The table below lists the density of states near the Fermi level and maximum atomic spin moment of 8 films with (10-10) faces, calculated with HSE06 in the unnamed plane-wave code. Structural relaxation was done separately, with PBEsol, prior to the calculations reported here.

| crystal | crystal structure | film | DOS within 0.2 eV of the Fermi level (states/eV per atom) | max. spin moment of an atom (μB) |
|---|---|---|---|---|
| Mn2ZnO6(10-10) | P-31m | 12.4 Å | 0.11 | 2.63 |
| InNi3(10-10) | P6_3/mmc | 13.7 Å | 0.29 | 0.97 |
| Mn3Ga(10-10) | P6_3/mmc | 13.2 Å | 0.36 | 3.96 |
| Ba2TiMnSe6(10-10) | P-3m1 | 6.0 Å | 0.18 | 3.62 |
| CrAg2O2(10-10) | – | 10 Å, Ag at the surface | 0.12 | 2.56 |
| Cr2CuAg3O4(10-10) | – | 10 Å, Cu at the surface | 0.13 | 2.56 |
| Cr2Ag3AuO4(10-10) | – | 10 Å, Au at the surface | 0.13 | 2.56 |
| NaCr2Ag3O4(10-10) | – | 10 Å, Na at the surface | 0.12 | 2.57 |

At 0.36 states/eV per atom, the density of states near the Fermi level of Mn3Ga(10-10) is the highest listed, whereas that of Mn2ZnO6(10-10), at 0.11 states/eV per atom, is the lowest. Within this table there is no discernible connection between the density of states near the Fermi level and the maximum atomic spin moment.